Calculations with PET-OMat-S in UPET gave Debye temperature and density for 15 crystals that contain bismuth. The table collects the results.

| crystal | structure | elastic Debye temperature (K) | density (g/cm³) |
|---|---|---|---|
| InCuSnBi | P3m1 | 119.2 | 8.1 |
| PdPt3Bi8 | R-3 | 131.6 | 12.3 |
| RbBi2 | cubic Laves | 133.2 | 7.3 |
| Al2InBi3 | P3m1 | 169.9 | 6.2 |
| SrMg2Bi2 | P-3m1 | 196.0 | 5.6 |
| TaNbBi2 | Imm2 | 202.2 | 12.3 |
| Sr2Mg3CdBi2Sb2 | Cm | 202.5 | 5.3 |
| InNi2Bi | Pmn2_1 | 213.5 | 10.3 |
| In12Bi2SbAs3P6 | P1 | 221.1 | 5.3 |
| Y3ScPt4Bi4 | P-43m | 225.2 | 10.7 |
| Pt4BiSb7 | R3 | 245.1 | 10.7 |
| NbSnBi | Cc | 254.0 | 9.7 |
| LaGe2BiO6 | R-3m | 290.3 | 5.2 |
| TaNbGe2BiSb | Imm2 | 313.3 | 10.3 |
| AlFeBi2O6 | R3 | 378.7 | 8.2 |

Across this table, knowing the density of a crystal says little about its Debye temperature. The density hardly separates InCuSnBi (8.1 g/cm³) from AlFeBi2O6 (8.2 g/cm³). The Debye temperature does, at 119.2 K against 378.7 K.